For 9 point defects in crystals that contain aluminium, the change in volume per atom and maximum gap near the Fermi level were calculated with PBEsol using GPAW. The results are given in the table below.

| crystal | crystal structure | defect | change in volume (%) | max. gap near the Fermi level (eV) |
|---|---|---|---|---|
| AlInP2 | R3m | 25% Sn | 3.090 | 0.36 |
| InAlSb2 | R3m | 25% Cd, −1% biaxial strain in the (0001) plane | 1.251 | 0.25 |
| AlP | wurtzite | 5.56% Sn | 1.247 | 1.43 |
| Al4Sb3As | P-43m | Zn-doped, cell of 32 atoms | −0.461 | 0.71 |
| GaAlAs2 | Cm | 16.7% Ge | 0.622 | 0.29 |
| AlBAs2 | I2_12_12_1 | P-doped, cell of 32 atoms | −0.870 | 0.74 |
| AlBN2 | P-4m2 | 25% O, −1% biaxial strain in the (001) plane | 1.191 | 1.08 |
| AlGa3Sb2As2 | P-4m2 | 16.7% Zn | −0.750 | 0.36 |
| AlIn2SbP2 | Imm2 | Ge-doped, cell of 30 atoms | −1.325 | 0.56 |

A comparison of the change in volume per atom with the maximum gap near the Fermi level revealed no systematic connection for these crystals. The largest change in volume per atom in the set belonged to AlInP2 with 25% Sn, at 3.090 %, while Ge-doped AlIn2SbP2 had the smallest change in volume per atom, at −1.325 %.